**Crystals of space group R-3 that contain antimony: calculated formation energy and band gap**

For 17 crystals of space group R-3 that contain antimony, we calculated the formation energy and band gap with PBEsol, using VASP. The results are given below. Unlike the other columns, the mean atomic mass is derived from the formula rather than calculated.

| crystal | mean atomic mass (u) | formation energy (eV/atom) | band gap (eV) |
|---|---|---|---|
| CuSbC2O6 | 30.53 | -1.144 | 1.03 |
| Li3SbS3 | 34.11 | -0.942 | 2.01 |
| LiSbO3 | 35.34 | -1.781 | 2.95 |
| NaSbO3 | 38.55 | -1.728 | 2.79 |
| LaMg2SbO6 | 40.53 | -2.507 | 3.42 |
| KSbO3 | 41.77 | -1.729 | 2.80 |
| BaNi2Sb2O8 | 48.17 | -1.373 | 0.22 |
| RbSn2Sb3O12 | 48.90 | -1.421 | 1.71 |
| Li3SbSe3 | 54.21 | -0.851 | 1.65 |
| LaCd2SbO6 | 58.15 | -1.888 | 1.86 |
| Ba2LaSbO6 | 63.13 | -2.721 | 4.08 |
| Mo6SbS8 | 63.60 | -0.699 | 0.00 |
| AgSbS2 | 73.44 | -0.179 | 0.33 |
| Mo6SbSe8 | 88.62 | -0.475 | 0.00 |
| Sb3Se8 | 90.64 | -0.052 | 0.00 |
| Mo6SbTe8 | 114.55 | -0.174 | 0.00 |
| Pt2Bi3Sb | 189.81 | -0.294 | 0.00 |

The formation energy mostly decreases as the band gap increases. The trend does not hold for Li3SbSe3 and BaNi2Sb2O8. Although the band gap of Li3SbSe3 is larger (1.65 eV compared with 0.22 eV), its formation energy is higher, at -0.851 eV/atom against -1.373 eV/atom. A further exception involves AgSbS2 and Mo6SbS8: AgSbS2 has the larger band gap (0.33 eV against 0.00 eV for Mo6SbS8), while its formation energy (-0.179 eV/atom) is higher than that of Mo6SbS8 (-0.699 eV/atom). Crystals that contain lanthanum, 3 in number, have a mean band gap of 3.12 eV, whereas the others have one of 1.11 eV.